This table lists the bulk modulus, minimum optical phonon frequency and Poisson's ratio of 6 crystals that contain zinc, which I calculated with r2SCAN+D3(BJ) in the unnamed code. The mean atomic mass is not a result of the calculations. It follows directly from each formula.

```
crystal            bulk modulus (GPa)  min. optical phonon at Γ (cm⁻¹)  mean atomic mass (u)  Poisson's ratio
MgZnH4O4 (C2/m)                  63.6                           151.14                    16             0.23
ZnSn2O3 (P2_1/m)                 35.6                            48.15                    58             0.25
Zn3TeS2 (I-4m2)                  69.2                            62.44                    65             0.30
Sc3ZnGaCdO8 (R3m)               166.9                           114.55                    36             0.33
ZnSiN2 (P-6m2)                  217.3                          -474.51                    30             0.34
ZnGaIn3CdO8 (R3m)               159.6                            84.49                    51             0.34
```

On the whole, a higher bulk modulus goes with a higher Poisson's ratio in this table. This does not hold for MgZnH4O4 and ZnSn2O3: MgZnH4O4 has the higher bulk modulus of the two, 63.6 GPa against 35.6 GPa, and still the lower Poisson's ratio, 0.23 against 0.25.

I write imaginary frequencies with a minus sign. A structure with such a frequency is not stable in the form shown here. Not every crystal here is known to be makeable. The calculations do not settle this, and some of the structures exist only on paper.